Computed maximum atomic spin moment and gap between filled and empty levels of point defects in crystals that contain gallium

We report the maximum atomic spin moment and gap between filled and empty levels of 7 point defects in crystals that contain gallium. All values were obtained from HSE06@PBE calculations performed with GPAW 26.7.0. Structural relaxation preceded the present calculations and was carried out with PBE.

| crystal | crystal structure | defect | max. spin moment of an atom (μB) | gap between filled and empty levels (eV) |
|---|---|---|---|---|
| BaLaGaO4 | P2_12_12_1 | Cd-doped, cell of 28 atoms | 0.159 | 0.853 |
| Al2GaInN4 | Pm | N interstitial, cell of 33 atoms | 0.237 | 1.745 |
| Ga3InN4 | P6_3mc | In vacancy, cell of 31 atoms | 0.260 | 0.961 |
| GaIn3Se2S2 | Pm | Cd-doped, cell of 32 atoms | 0.085 | 0.519 |
| GaInSeS | – | Mg-doped, sheet, cell of 36 atoms | 0.149 | 1.034 |
| AlGaB4N6 | P3m1 | N vacancy (site 3 of 6), cell of 47 atoms | 0.079 | 0.694 |
| Al5GaN6 | R3 | H interstitial, cell of 49 atoms | 0.200 | 1.092 |

With some exceptions, the crystals with a larger gap between filled and empty levels also show a larger maximum atomic spin moment. One departure from the trend concerns the H interstitial in Al5GaN6 and the In vacancy in Ga3InN4: the gap between filled and empty levels of the H interstitial in Al5GaN6 is larger (1.092 eV versus 0.961 eV), yet its maximum atomic spin moment (0.200 μB) is smaller than that of the In vacancy in Ga3InN4 (0.260 μB).